Band gaps of crystals of space group P-4m2

For 15 crystals of space group P-4m2, the table gives the band gaps that LDA calculations in SIESTA yield. We use crystal structures that r2SCAN relaxed beforehand. The calculations do not produce the mean atomic mass. It follows from the formula.

```
crystal,mean atomic mass (u),band gap (eV)
HfTiO4,48,2.326
TiGeO4,31,1.927
Al3InP4,40,1.420
AlGa2InP4,51,1.274
Ga3InP4,56,1.265
AlGaIn2P4,56,1.229
HfGeO4,53,1.060
ZrGeO4,38,0.960
AlGa2InAs4,73,0.340
ZnSnAs2,83,0.000
Ti2Al2Cu2PtIr,83,0.000
In2AsP,84,0.000
In2O3,56,0.000
Ti2Al2NiCu2Pt,66,0.000
Ti2Al2Cu2PtRh,72,0.000
```

As a rule, the mean atomic mass is lower where the band gap is larger. The tendency does not hold for AlGa2InAs4 and In2O3. Although AlGa2InAs4 has a larger band gap (0.340 eV against 0.000 eV), its mean atomic mass is higher than that of In2O3 (73 u against 56 u).

In the series TiGeO4 1.927 eV, ZrGeO4 0.960 eV, HfGeO4 1.060 eV, only one element changes, moving down its group, but the band gap neither rises nor falls throughout. On average, the band gap is 0.000 eV for the 3 crystals that contain platinum and 0.983 eV for the rest.